The table below holds calculated values of maximum shift of a host atom and defect formation energy for 8 point defects in crystals that contain selenium. All of them come from PET-OMAD-S+D3(BJ) runs in UPET.

| crystal | crystal structure | defect | max. shift of a host atom (Å) | defect formation energy (eV) |
|---|---|---|---|---|
| WMoSeS3 | P3m1 | Mo-on-W antisite, cell of 24 atoms | 0.00 | -0.228 |
| W3MoSe6S2 | P3m1 | Mo-on-W antisite (site 3 of 3), cell of 36 atoms | 0.01 | -0.309 |
| Sb2As2Te3Se3 | R3m | Te vacancy (site 1 of 3), cell of 29 atoms | 0.14 | 1.822 |
| Sb2Te2Se | R-3m | Sb vacancy, +2% biaxial strain in the (0001) plane, cell of 34 atoms | 0.15 | 1.383 |
| ZrSe2 | Pca2_1 | Se vacancy (3-fold site), cell of 23 atoms | 0.36 | 3.030 |
| Al2TeSe | R3m | Te vacancy, cell of 27 atoms | 0.53 | 1.762 |
| Zn3SeS2 | Cm | S vacancy (site 1 of 2), +1.2% biaxial strain in the (11-20) plane, cell of 23 atoms | 0.66 | 4.122 |
| MoTeSe | P-6m2 | Te interstitial, cell of 25 atoms | 2.82 | 4.148 |

Crystals with a larger maximum shift of a host atom mostly have a higher defect formation energy as well. The Mo-on-W antisite in W3MoSe6S2 and the Mo-on-W antisite in WMoSeS3 go against this tendency: the Mo-on-W antisite in W3MoSe6S2 has the larger maximum shift of a host atom (0.01 Å against 0.00 Å), yet its defect formation energy is lower (-0.309 eV against -0.228 eV). The maximum shift of a host atom peaks at 2.82 Å for the Te interstitial in MoTeSe and bottoms out at 0.00 Å for the Mo-on-W antisite in WMoSeS3.

The defects are neutral, and their energies refer to atoms exchanged with the pure elements.